For 8 crystals of space group Amm2 that contain sulfur, I calculated the band gaps with PBEsol in SIESTA, and the results are in the table below. These calculations start from structures that had already been relaxed with PBE. The mean atomic mass in the table is not a calculated result. It follows directly from the formula.

| crystal | mean atomic mass (u) | band gap (eV) |
|---|---|---|
| Mg3ZnSeS3 | 39.2 | 2.4 |
| Mg2Zn2SeS3 | 44.3 | 2.2 |
| MgZn3SeS3 | 49.4 | 1.9 |
| Zn4SeS3 | 54.6 | 1.7 |
| MnCd3S4 | 65.1 | 0.7 |
| MgCdSn2PbS5 | 74.2 | 0.0 |
| Cd3NiS4 | 65.5 | 0.0 |
| Cd3CoS4 | 65.6 | 0.0 |

A mean band gap of 2.0 eV holds for the 4 crystals that contain selenium, compared with 0.2 eV for the others. Where the band gap is larger, the mean atomic mass tends to be lower.